Crystals of space group Cmmm: maximum zone-centre phonon frequency without LO shift, minimum optical phonon frequency and mean nearest-neighbour distance

The maximum zone-centre phonon frequency without LO shift, minimum optical phonon frequency and mean nearest-neighbour distance were calculated for 13 crystals of space group Cmmm. The method is SevenNet-0. The program is SevenNet 0.13.0. The mean atomic mass comes from the formula, not from the calculations.

| crystal | max. phonon at Γ, no LO shift (cm⁻¹) | min. optical phonon at Γ (cm⁻¹) | mean atomic mass (u) | mean nearest-neighbour distance (Å) |
|---|---|---|---|---|
| MoTe2O9 | 849.85 | -284.52 | 41.26 | 1.927 |
| Sr3Zr2TiO9 | 810.16 | -221.08 | 42.48 | 2.150 |
| Na2YTe2F | 162.05 | -109.64 | 68.18 | 2.758 |
| Na2AgF4 | 390.79 | -96.41 | 32.83 | 2.165 |
| CoCu | 234.88 | -73.22 | 61.24 | 2.444 |
| TiGeSe4 | 261.36 | -71.55 | 72.73 | 2.530 |
| Sr2Cl2O | 396.14 | -55.10 | 52.43 | 2.724 |
| Zr2VW3 | 296.46 | 26.86 | 130.82 | 2.668 |
| YRu2ReSi2 | 357.13 | 51.63 | 88.90 | 2.570 |
| LaCdNiSi | 338.20 | 62.20 | 84.52 | 2.577 |
| Ba3Zr2HfO9 | 735.61 | 69.42 | 61.13 | 2.284 |
| Al3CoRu2 | 304.20 | 84.90 | 57.00 | 2.537 |
| PtIrO4 | 707.47 | 108.31 | 75.22 | 1.989 |

The maximum zone-centre phonon frequency without LO shift ranges from 162.05 cm⁻¹ for Na2YTe2F to 849.85 cm⁻¹ for MoTe2O9. Crystals with a larger mean nearest-neighbour distance mostly have a lower maximum zone-centre phonon frequency without LO shift. Sr2Cl2O is an exception. Its mean nearest-neighbour distance is larger than that of CoCu (2.724 Å against 2.444 Å). But its maximum zone-centre phonon frequency without LO shift is higher: 396.14 cm⁻¹ against 234.88 cm⁻¹. Mean maximum zone-centre phonon frequency without LO shift of the 5 crystals that contain oxygen: 699.85 cm⁻¹. Mean maximum zone-centre phonon frequency without LO shift of the others: 293.13 cm⁻¹. For Sr3Zr2TiO9, the mean nearest-neighbour distance is 2.150 Å and the maximum zone-centre phonon frequency without LO shift is 810.16 cm⁻¹. For Na2AgF4, they are 2.165 Å and 390.79 cm⁻¹. So the mean nearest-neighbour distance matches closely, but the maximum zone-centre phonon frequency without LO shift clearly differs.

Look at the sign of each phonon frequency. A negative sign marks an imaginary frequency, and the structure is then not stable in this form.